# Crystals of four elements: linear thermal expansion coefficient at 300 K, c-axis phonon-limited hole mobility at 300 K and c-axis phonon-limited electron mobility at 300 K

The linear thermal expansion coefficient at 300 K, c-axis phonon-limited hole mobility at 300 K and c-axis phonon-limited electron mobility at 300 K given here for 9 crystals of four elements are calculated values (PBEsol, Quantum ESPRESSO 7.5). For the mobility, the bands were fitted to HSE06 in VASP, and the electron–phonon couplings come from a GGA in Quantum ESPRESSO.

```
crystal   structure  linear thermal expansion at 300 K (×10⁻⁶/K)  c-axis phonon-limited hole mobility at 300 K (cm²/(V s))  c-axis phonon-limited electron mobility at 300 K (cm²/(V s))
MgCdSeS        P3m1                                         3.88                                                        13                                                        253.96
ZnCdSeS        P3m1                                         5.52                                                        27                                                        530.53
ZnCdSeS         R3m                                         6.28                                                        32                                                        561.62
BaAlSiH        P3m1                                        11.49                                                        69                                                         45.63
GaBPN          P3m1                                         3.72                                                        79                                                       1283.31
YScInN3        P3m1                                         9.28                                                       142                                                        161.30
ScAlGaN3       P3m1                                         9.03                                                       232                                                        215.23
YScGaN3        P3m1                                        10.66                                                       317                                                        304.80
YScAlN3        P3m1                                         8.98                                                       510                                                        492.27
```

With 1283.31 cm²/(V s), the c-axis phonon-limited electron mobility at 300 K of GaBPN is the highest in the set. With 45.63 cm²/(V s), that of BaAlSiH is the lowest. For most pairs of crystals in the table, the one with the larger linear thermal expansion coefficient at 300 K has the lower c-axis phonon-limited electron mobility at 300 K.

Compared with MgCdSeS, ZnCdSeS (R3m) has a larger linear thermal expansion coefficient at 300 K (6.28 ×10⁻⁶/K against 3.88 ×10⁻⁶/K) and nevertheless a higher c-axis phonon-limited electron mobility at 300 K (561.62 cm²/(V s) against 253.96 cm²/(V s)). A further exception is YScGaN3: its linear thermal expansion coefficient at 300 K of 10.66 ×10⁻⁶/K is larger than that of ScAlGaN3 (9.03 ×10⁻⁶/K), yet its c-axis phonon-limited electron mobility at 300 K of 304.80 cm²/(V s) is higher than that of ScAlGaN3 (215.23 cm²/(V s)). The series YScAlN3 492.27 cm²/(V s), YScGaN3 304.80 cm²/(V s), YScInN3 161.30 cm²/(V s) differs only in one element, taken from successive periods of the same group. The c-axis phonon-limited electron mobility at 300 K decreases throughout.